**Calculated volume per atom and density of crystals that contain nickel**

For 17 crystals that contain nickel, the volume per atom and density were calculated with r2SCAN, using the unnamed code. The results are gathered in the table below. Unlike the other columns, the mean atomic mass does not come from the calculations but from the formula of each crystal.

| crystal | structure | volume per atom (Å³) | mean atomic mass (u) | density (g/cm³) |
|---|---|---|---|---|
| Ni3P | I-4 | 10.63 | 51.8 | 8.08 |
| Ga2Ni9Ge | P-3m1 | 11.06 | 61.7 | 9.26 |
| CoNiSi2 | Pmc2_1 | 11.68 | 43.4 | 6.18 |
| Ga2CoNi | P4mm | 11.72 | 64.3 | 9.10 |
| AlNi2Ge | P4/mmm | 11.91 | 54.2 | 7.56 |
| CoNiSiGe | Pmc2_1 | 12.40 | 54.6 | 7.31 |
| Al3NiRh2 | P4/mmm | 12.75 | 57.6 | 7.50 |
| NiCu2Ag | P3m1 | 12.75 | 73.4 | 9.56 |
| NiS | rock salt | 13.04 | 45.4 | 5.78 |
| Al6NiRh3Ir2 | Pmmm | 13.08 | 76.1 | 9.67 |
| V3Co2NiSi3 | P3m1 | 13.32 | 46.0 | 5.73 |
| Ti3Ni3SiGe2 | P-62m | 13.42 | 54.8 | 6.78 |
| NiPtSiGe | Pmn2_1 | 14.29 | 88.6 | 10.30 |
| NiPdGe2 | Pmn2_1 | 14.79 | 77.6 | 8.71 |
| NiPtGe2 | P2_1/c | 14.85 | 99.8 | 11.16 |
| Ta8Ni3Pt | I4/m | 16.00 | 151.6 | 15.73 |
| Ni3Pt5Si8Ge8 | I4/mmm | 16.02 | 81.5 | 8.45 |

There is a tendency in the table for the mean atomic mass to be higher where the volume per atom is larger. We should not read too much into this tendency. For NiS the volume per atom is 13.04 Å³ and for Ga2Ni9Ge it is 11.06 Å³, so NiS has the larger volume per atom. Its mean atomic mass, however, is lower, at 45.4 u against 61.7 u. Among the crystals in the table, Ni3Pt5Si8Ge8 has the largest volume per atom (16.02 Å³), and Ni3P has the smallest volume per atom (10.63 Å³).